Using GPAW at the PBEsol level, we have calculated the formation energy, density of states near the Fermi level and maximum atomic spin moment of 10 crystals of four elements. The results are collected in the table below.

| crystal | formation energy (eV/atom) | DOS within 0.2 eV of the Fermi level (states/eV per atom) | max. spin moment of an atom (μB) |
|---|---|---|---|
| MnCo2Ni4Pd (P-4m2) | 0.04 | 1.4 | 2.8 |
| CoNi2Ir3Si3 (I-4m2) | -0.01 | 1.1 | 0.8 |
| Ti3V3Si2Ge (P-6) | -0.62 | 1.1 | 0.4 |
| TiRuCN (P4/mmm) | -0.25 | 0.9 | 0.2 |
| MnNiRhGe (F-43m) | -0.26 | 0.8 | 3.4 |
| TiVCu3Pb3 (P4mm) | 0.28 | 0.8 | 1.9 |
| CdFe4P4S (I4/mmm) | 0.13 | 0.7 | 0.9 |
| BaHfFe2O6 (P4/mmm) | -1.98 | 0.5 | 1.9 |
| Ca2RuSnO6 (I4/m) | -2.02 | 0.5 | 1.4 |
| VAgSeO (Pmm2) | -0.74 | 0.5 | 1.7 |

Across the table, the maximum atomic spin moment spans from 0.2 μB in TiRuCN up to 3.4 μB in MnNiRhGe. The data provide no clear evidence of a correlation between the density of states near the Fermi level and the maximum atomic spin moment. A mean maximum atomic spin moment of 2.3 μB is obtained for the 3 crystals that contain nickel, as opposed to 1.2 μB for the rest of the set.